Mean nearest-neighbour distance and maximum atomic spin moment of crystals of space group Immm

The table below lists 8 crystals of space group Immm. For each crystal it gives the mean nearest-neighbour distance and maximum atomic spin moment. All values were calculated with r2SCAN+rVV10 in the unnamed code.

| crystal | mean nearest-neighbour distance (Å) | max. spin moment of an atom (μB) |
|---|---|---|
| HfVSn2O8 | 1.9886 | 0.89 |
| Fe2CoPt | 2.4718 | 3.04 |
| AlIn2Fe3Co6 | 2.4659 | 3.04 |
| Ir3WO8 | 1.9575 | 0.37 |
| BaSrCu6O8 | 2.0144 | 0.57 |
| Al2InFe3Co6 | 2.4314 | 2.99 |
| Mg2NiO3 | 2.0838 | 1.63 |
| Sr2FeO3 | 2.1565 | 3.47 |

Now compare the maximum atomic spin moment with the mean nearest-neighbour distance. Crystals with a larger maximum atomic spin moment mostly have a larger mean nearest-neighbour distance as well. This is a tendency, not a strict rule. The trend has exceptions, and Sr2FeO3 and Fe2CoPt are one example. Sr2FeO3 has a larger maximum atomic spin moment than Fe2CoPt (3.47 μB versus 3.04 μB). Still, the mean nearest-neighbour distance of Sr2FeO3 is smaller (2.1565 Å versus 2.4718 Å). The mean nearest-neighbour distance is largest for Fe2CoPt. Its value is 2.4718 Å. The mean nearest-neighbour distance is smallest for Ir3WO8. Its value is 1.9575 Å.